**Calculated Fermi velocity and formation energy of crystals of three elements**

The following table gives calculated values of Fermi velocity and formation energy for 17 crystals of three elements. The calculations were carried out in VASP at the rev-vdW-DF2 level. The mean atomic mass in the table is not a result of the calculations but follows directly from the chemical formula.

```
crystal	structure	mean Fermi velocity (×10⁵ m/s)	formation energy (eV/atom)	mean atomic mass (u)
InNiSi	I4mm	7.826	0.034	67.20
WSeS	P3m1	3.736	-0.749	98.29
IrSO	P3m1	2.104	-0.415	80.09
VGaSi2	R3m	4.206	0.218	44.21
Cu2AgPt	I4/mmm	8.727	-0.050	107.51
NbBiCl	P3m1	4.207	-0.512	112.45
ZnFeSe2	P-4m2	1.462	-0.187	69.79
VGaSn2	R3m	3.590	0.240	89.52
FeCoTe2	P-4m2	2.845	-0.046	92.49
CoBN2	P-6m2	5.494	0.089	24.44
TiMoN2	P-3m1	3.645	-1.183	42.96
Zn2SeS	Amm2	3.317	-0.441	60.45
CdPbTe2	Cm	3.608	-0.225	143.70
AlCuTe2	Amm2	8.732	-0.102	86.43
MgSiN2	P-6m2	1.957	0.319	20.10
GeSnTe2	P4mm	5.144	0.030	111.63
Al2CuAg	P2/m	9.170	-0.054	56.34
```

Comparing the mean atomic mass with the Fermi velocity, we find no consistent pattern in these data. Within the table, Al2CuAg has the highest Fermi velocity, at 9.170 ×10⁵ m/s, while ZnFeSe2 has the lowest, at 1.462 ×10⁵ m/s.